The density of states near the Fermi level, surface energy and work function of 7 films with (11-20) faces that contain ruthenium were calculated with PBEsol in GPAW and are gathered in the table that follows.

| crystal | crystal structure | film | DOS within 0.2 eV of the Fermi level (states/eV per atom) | surface energy (J/m²) | work function (eV) |
|---|---|---|---|---|---|
| Ru2N(11-20) | R-3m | 4.1 Å | 1.078 | 2.050 | 5.2 |
| IrRu(11-20) | WC type | 4.1 Å | 1.863 | 3.796 | 4.9 |
| IrRuSi4(11-20) | R-3m | 3.8 Å | 0.422 | 1.542 | 4.8 |
| RuRe(11-20) | R-3m | 5.4 Å | 0.864 | 3.307 | 4.6 |
| CoNiRu(11-20) | P3m1 | 6.4 Å | 1.440 | 2.784 | 4.6 |
| Al4NiRu(11-20) | R-3m | 8.1 Å | 0.471 | 1.577 | 4.5 |
| TaRu(11-20) | R-3m | 8.7 Å | 1.077 | 2.513 | 4.1 |

The surface energy ranges from 1.542 J/m² for IrRuSi4(11-20) to 3.796 J/m² for IrRu(11-20). On the whole, the density of states near the Fermi level follows the surface energy. Where the surface energy is higher, the density of states near the Fermi level is usually higher too. Compare RuRe(11-20) with Ru2N(11-20). The former has the higher surface energy, 3.307 J/m² against 2.050 J/m², but its density of states near the Fermi level is lower, 0.864 states/eV per atom against 1.078 states/eV per atom.